The table brings together 10 crystals of space group Fm-3m and their elastic constant C12, minimum optical phonon frequency and density, every figure the result of a calculation with PET-MAD-S 1.6, run in UPET.

```
crystal,C12 (GPa),min. optical phonon at Γ (cm⁻¹),density (g/cm³)
Cs2CdHgCl6,26.24,18,4.43
Cs2CdPbCl6,15.88,-48,4.07
Cs2AuPdF6,227.61,63,6.43
TaNb3,98.90,111,10.47
Cs2CdPbH6,22.09,68,5.64
Li3Hg,26.92,174,5.37
AlRe3,269.06,101,16.84
Nb3Al,136.01,131,7.27
Rb2PbClF6,29.06,-91,4.02
BaSrGe6,33.99,-166,5.86
```

No crystal in the table has a density above that of AlRe3, which comes to 16.84 g/cm³, and none falls below that of Rb2PbClF6, at 4.02 g/cm³. On the whole, crystals with a higher density also have a higher elastic constant C12, though the rule is not strict.

The trend is not without exceptions. The density of Cs2CdPbH6 is higher than that of Rb2PbClF6, 5.64 g/cm³ compared with 4.02 g/cm³, but the elastic constant C12 of Cs2CdPbH6 is lower: 22.09 GPa against 29.06 GPa. Another pair that goes against the trend is TaNb3 and Cs2AuPdF6. Although TaNb3 has a higher density (10.47 g/cm³, against 6.43 g/cm³ for Cs2AuPdF6), its elastic constant C12 is lower: 98.90 GPa as opposed to 227.61 GPa. The 3 crystals that contain chlorine have a mean density of 4.17 g/cm³, against 8.27 g/cm³ for the rest.

A negative entry among the phonon frequencies below should be read as an imaginary frequency. Its presence means that this form of the structure is not stable.